Gap between filled and empty levels and defect formation energy of point defects in crystals that contain nitrogen

This table holds calculated gap between filled and empty levels and defect formation energy for 18 point defects in crystals that contain nitrogen. The method is PBEsol, the program SIESTA.

| crystal | crystal structure | defect | gap between filled and empty levels (eV) | defect formation energy (eV) |
|---|---|---|---|---|
| AlIn2N3 | Cmc2_1 | In-on-Al antisite, cell of 36 atoms | 0.95 | 3.65 |
| ScInN2 | P4/mmm | In-on-Sc antisite, cell of 32 atoms | 0.59 | 4.43 |
| Al2PN | R3m | H interstitial, cell of 29 atoms | 0.00 | 0.72 |
| TaNb2N3 | R32 | Ta-on-Nb antisite, −1% biaxial strain in the (0001) plane, cell of 24 atoms | 0.00 | -0.03 |
| Li3N | P6/mmm | N vacancy, cell of 31 atoms | 0.00 | 1.16 |
| Ge3N4 | P6_3/m | Ge vacancy, cell of 27 atoms | 0.00 | 8.19 |
| ScAlN2 | Pmmm | Al vacancy, +1.6% biaxial strain in the (100) plane, cell of 63 atoms | 0.00 | 5.71 |
| GaIn3N4 | P3m1 | In-on-Ga antisite, cell of 32 atoms | 0.04 | 0.85 |
| Si3GeSn2N8 | Pm | Si vacancy (site 3 of 3), cell of 27 atoms | 0.12 | 9.61 |
| Si3Ge3N8 | Cc | N-on-Si antisite (site 1 of 3), cell of 28 atoms | 0.18 | 8.12 |
| ZrTlCuN2 | P-4m2 | Zr interstitial, cell of 41 atoms | 0.00 | -2.18 |
| AlInBN3 | Cm | Al-on-In antisite (site 2 of 2), cell of 36 atoms | 1.09 | -3.23 |
| B2PN | Cm | N interstitial, cell of 37 atoms | 0.00 | 2.34 |
| YSc2InN4 | I-4m2 | Y-on-Sc antisite (site 1 of 2), cell of 32 atoms | 0.64 | 0.55 |
| AlCuBrN | I2_12_12_1 | Li interstitial, +1.6% biaxial strain in the (001) plane, cell of 33 atoms | 0.00 | -0.22 |
| YSc3InN5 | R3m | Y-on-Sc antisite (site 2 of 3), cell of 30 atoms | 0.41 | 0.65 |
| AlGaIn2N4 | I-4 | Ga vacancy, cell of 31 atoms | 0.19 | 7.71 |
| Sc2AlGa2N5 | R-3m | Ga-on-Al antisite, cell of 40 atoms | 1.16 | 2.35 |

The defect formation energy is highest for the Si vacancy in Si3GeSn2N8 and lowest for the Al-on-In antisite in AlInBN3, at 9.61 eV and -3.23 eV. In this table, gap between filled and empty levels and defect formation energy show no clear relation. Averaged over the 3 crystals that contain germanium, the defect formation energy is 8.64 eV, against 1.63 eV for the others.

Defect energies are for neutral defects, with atoms exchanged with the pure elements.